# Worked example on crystals of space group Amm2: band gaps

The values in the table were not taken from experiment but calculated with HSEsol in VASP 6.6.1: they gave the band gaps of 7 crystals of space group Amm2. We took the crystal structures as previously relaxed with PBEsol. We obtained the mean atomic mass from the formula of each crystal, not from the calculations.

| crystal | mean atomic mass (u) | band gap (eV) |
|---|---|---|
| VPb2SbO6 | 68.3 | 0.00 |
| HgSn3Te3Se | 127.3 | 0.00 |
| VPb2BiO6 | 77.0 | 2.02 |
| VPb2AsO6 | 63.6 | 2.05 |
| KLaTi2O6 | 37.0 | 3.27 |
| Sr2ZrSnO6 | 48.1 | 4.28 |
| KLaHf2O6 | 63.1 | 5.00 |

On the whole, the band gap was smaller where the mean atomic mass was higher. Comparing KLaHf2O6 with KLaTi2O6 gave a counterexample. The mean atomic mass of KLaHf2O6, 63.1 u, was higher than that of KLaTi2O6, 37.0 u, whereas its band gap, 5.00 eV, was larger than the 3.27 eV found for KLaTi2O6. With only one element exchanged for its heavier group partner at each step, the band gap did not move consistently: VPb2AsO6 2.05 eV, VPb2SbO6 0.00 eV, VPb2BiO6 2.02 eV.